Using CP2K 2026.2, the lattice parameter a and density were calculated at the LDA level for 12 crystals of space group P3m1 that contain selenium, and the values are summarised in the following table. Unlike the other columns, the mean atomic mass is obtained from the formula rather than from the calculations. The volumes obtained with LDA tend to be slightly smaller than measured ones, so the densities are correspondingly slightly overestimated.

```
crystal      mean atomic mass (u)   a (Å)  density (g/cm³)
Zn4SeS3                        55  3.7945            4.657
Ga4TeSe2S                      75  3.7702            5.104
AlGe2SbSe5                     77  3.8510            5.758
Ti2TeSe3                       77  3.4696            5.770
GaIn3Se3S                      85  3.8753            5.419
Ga3InTe2Se2                    92  3.9542            5.539
BiSbSe2                       122  4.1312            7.433
Zn3Hg3Te5Se                   126  4.3522            7.082
Hg2SeS                        128  4.2065            8.047
Pb2SeS                        131  4.9643            6.889
Cd3Hg3Te5Se                   138  4.5177            6.996
Bi6Te5Se                      164  4.3646            8.437
```

Of the crystals considered, Pb2SeS has the largest lattice parameter a, at 4.9643 Å, whereas Ti2TeSe3, at 3.4696 Å, has the smallest. Crystals with a larger lattice parameter a generally have a higher mean atomic mass as well. The comparison of Zn4SeS3 with Ti2TeSe3 runs counter to this trend. Although Zn4SeS3 has the larger lattice parameter a of the two (3.7945 Å against 3.4696 Å), its mean atomic mass is lower (55 u against 77 u).